**Calculated work function and maximum atomic spin moment of films with (0001) faces**

Each row of the table is one of 11 films with (0001) faces. The columns give the work function and maximum atomic spin moment from PBE calculations. GPAW 26.7.0 was used for all of them. Before these calculations, all structures had been relaxed with PBEsol.

```
crystal	crystal structure	film	work function (eV)	max. spin moment of an atom (μB)
CoPd(0001)	–	8 Å, Pd at the surface	5.008	1.759
Co(0001)	P6_3/mmc	9.9 Å	5.006	1.718
CrSn2(0001)	–	10 Å, Cr at the surface	4.074	3.151
CrMoSn4(0001)	–	10 Å, Mo at the surface	4.220	2.676
NiPt2(0001)	–	13 Å, Pt at the surface	5.358	0.918
CrWSn4(0001)	–	10 Å, W at the surface	4.252	2.701
Mn3Sn(0001)	P6_3/mmc	6.4 Å	4.407	2.349
Fe3Ge(0001)	P6_3/mmc	6.2 Å	4.414	2.276
LiFe6Ge4(0001)	R-3m	12.7 Å	4.680	1.924
CoNi(0001)	–	8 Å, Ni at the surface	4.935	1.696
CoCu(0001)	–	8 Å, Cu at the surface	4.944	1.624
```

The maximum atomic spin moment is largest for CrSn2(0001) (3.151 μB). It is smallest for NiPt2(0001) (0.918 μB). A larger work function usually means a smaller maximum atomic spin moment in this table. The link is a tendency, not an exact one. CoPd(0001) and CoNi(0001) do not fit the tendency. CoPd(0001) has a larger work function (5.008 eV, against 4.935 eV for CoNi(0001)). Its maximum atomic spin moment is larger all the same (1.759 μB, against 1.696 μB). The 3 crystals that contain chromium have a mean maximum atomic spin moment of 2.843 μB. The others have a mean of 1.783 μB.